Crystals of space group P4/mmm: calculated net spin moment per atom, mean nearest-neighbour distance and degree of spin polarisation near the Fermi level

Below are the calculated net spin moment per atom, mean nearest-neighbour distance and degree of spin polarisation near the Fermi level of 10 crystals of space group P4/mmm. All values come from PBEsol calculations in GPAW 26.7.0.

```
crystal,net moment per atom (μB),mean nearest-neighbour distance (Å),degree of spin polarisation (%)
Fe4Co3Pt,2.06,2.4524,54
LiFePt2,0.96,2.6160,54
FeNiPt2,1.17,2.6375,54
Co2AgIr,1.13,2.6165,53
FeNi5PdRe,0.57,2.5091,33
MnFe2PdPt2,1.75,2.6590,31
LaMnAg2,1.05,2.8753,19
TiNbSn2O6,0.02,2.1162,5
MnFe3Co2,1.98,2.4218,3
Y2CoAg,0.12,2.9303,0
```

Among these crystals, the mean nearest-neighbour distance is largest for Y2CoAg, at 2.9303 Å, and smallest for TiNbSn2O6, at 2.1162 Å. Within this set, knowing the degree of spin polarisation near the Fermi level of a crystal says little about its mean nearest-neighbour distance.